Work function, surface energy, mean nearest-neighbour distance and density of states near the Fermi level of films with (010) faces

Calculations with PBE in VASP 6.6.1 provide the work function, surface energy, mean nearest-neighbour distance and density of states near the Fermi level of the 9 films with (010) faces compiled below.

| crystal | crystal structure | film | work function (eV) | surface energy (J/m²) | mean nearest-neighbour distance (Å) | DOS within 0.2 eV of the Fermi level (states/eV per atom) |
|---|---|---|---|---|---|---|
| LaSi(010) | Pnma | 6.0 Å | 3.001 | 0.911 | 2.7746 | 1.09 |
| CrNiTe2(010) | Imm2 | 11.4 Å | 4.548 | 0.648 | 2.6264 | 0.70 |
| TiAlAs(010) | Fdd2 | 11.1 Å | 3.829 | 1.489 | 2.6243 | 0.70 |
| AlCo(010) | C2/m | 5.8 Å | 4.641 | 2.024 | 2.4508 | 1.00 |
| Al3Ni(010) | Pnma | 3.7 Å | 4.155 | 1.655 | 2.4303 | 0.84 |
| Fe2Co(010) | Fmmm | 10.1 Å | 4.832 | 2.314 | 2.4286 | 0.78 |
| Al2CoPt2(010) | Imm2 | 3.7 Å | 4.562 | 1.575 | 2.4168 | 0.74 |
| FeCo(010) | Cmmm | 8.1 Å | 4.857 | 2.268 | 2.4113 | 0.96 |
| NiPdSiGe(010) | Pmn2_1 | 5.7 Å | 4.674 | 1.222 | 2.3775 | 0.57 |

- Among the entries, the largest work function belongs to FeCo(010), at 4.857 eV, and the smallest to LaSi(010), at 3.001 eV.
- For the majority of entries, a larger work function is accompanied by a smaller mean nearest-neighbour distance.
- The tendency does not hold for CrNiTe2(010) relative to TiAlAs(010): with 4.548 eV against 3.829 eV, CrNiTe2(010) has the larger work function, but its mean nearest-neighbour distance of 2.6264 Å is larger than that of TiAlAs(010), 2.6243 Å.
- A mean work function of 4.723 eV is found for the 4 crystals that contain cobalt, against 4.041 eV for the rest.